Let's start with the table. It has 10 crystals of space group P3m1, and the transverse speed of sound, basal-plane lattice thermal conductivity at 300 K and elastic constant C13 for each come from calculations with PET-MAD-S 1.6 in UPET.

| crystal | transverse speed of sound (km/s) | basal-plane lattice thermal conductivity at 300 K (W/(m K)) | C13 (GPa) |
|---|---|---|---|
| Si11Sn | 4.227 | 66.4 | 36.5 |
| ScGa5N6 | 3.848 | 99.5 | 97.6 |
| Si5Sn | 3.720 | 54.5 | 38.2 |
| ZnBeS2 | 3.661 | 31.5 | 41.0 |
| GaB2SbAs2 | 3.518 | 61.1 | 38.9 |
| ScIn5N6 | 2.896 | 65.3 | 95.6 |
| Al2SbAs | 2.844 | 38.7 | 28.5 |
| AlIn5As2P4 | 2.499 | 15.9 | 28.8 |
| AlGa2InSb4 | 2.241 | 16.6 | 22.8 |
| MgZn3Te2Se2 | 2.105 | 9.7 | 28.0 |

So basal-plane lattice thermal conductivity at 300 K and transverse speed of sound tend to rise together, and a higher basal-plane lattice thermal conductivity at 300 K generally means a higher transverse speed of sound. If you compare ScIn5N6 with Si5Sn, it goes against the trend. ScIn5N6 has the higher basal-plane lattice thermal conductivity at 300 K (65.3 W/(m K) against 54.5 W/(m K)), and still its transverse speed of sound (2.896 km/s) is lower than that of Si5Sn (3.720 km/s). Among these crystals, Si11Sn has the highest transverse speed of sound, 4.227 km/s, while MgZn3Te2Se2 has the lowest, 2.105 km/s. The 3 crystals that contain aluminium have a mean transverse speed of sound of 2.528 km/s, and the rest have one of 3.425 km/s. For Si11Sn and ScIn5N6 the basal-plane lattice thermal conductivity at 300 K hardly differs (66.4 W/(m K) and 65.3 W/(m K)), while the transverse speed of sound clearly does (4.227 km/s and 2.896 km/s).